We calculated the band gap and mean nearest-neighbour distance of 15 crystals of two elements with HSE06, using VASP 6.6.1, and the results are collected in the table. The mean atomic mass in the table is taken from the formula rather than from the calculations.

```
crystal   structure  band gap (eV)  mean nearest-neighbour distance (Å)  mean atomic mass (u)
Au2S          Pn-3m            3.0                               2.2967                142.00
SnSb      rock salt            0.0                               3.0556                120.23
TiP       rock salt            0.0                               2.4699                 39.42
PtSe         P4_2/m            1.0                               2.4330                137.03
PtRu         P4/mmm            0.0                               2.6936                148.07
SiO2       P4_12_12            7.4                               1.6090                 20.03
InN        wurtzite            0.7                               2.1554                 64.41
GaN       rock salt            1.9                               2.1078                 41.87
TaPt      CsCl type            0.0                               2.7911                188.01
AlO            Immm            3.0                               1.8867                 21.49
YPb3     Cu3Au type            0.0                               3.4295                177.63
Nb3Pt         Pm-3n            0.0                               2.6487                118.45
AuSn      NiAs type            0.0                               2.8364                157.84
Al2O3          R-3c            8.2                               1.8543                 20.39
SnO2             P1            4.1                               1.9292                 50.24
```

There is an inverse tendency here: a larger mean nearest-neighbour distance usually comes with a smaller band gap. The tendency does not always hold. For Au2S the mean nearest-neighbour distance is 2.2967 Å, for GaN it is 2.1078 Å. The band gap of Au2S is 3.0 eV, which is larger than the 1.9 eV of GaN. A close match in mean nearest-neighbour distance does not guarantee one in band gap. AlO and Al2O3, at 1.8867 Å and 1.8543 Å, have band gaps of 3.0 eV and 8.2 eV. No crystal in the table exceeds YPb3 in mean nearest-neighbour distance, which reaches 3.4295 Å there, and none falls below SiO2, at 1.6090 Å.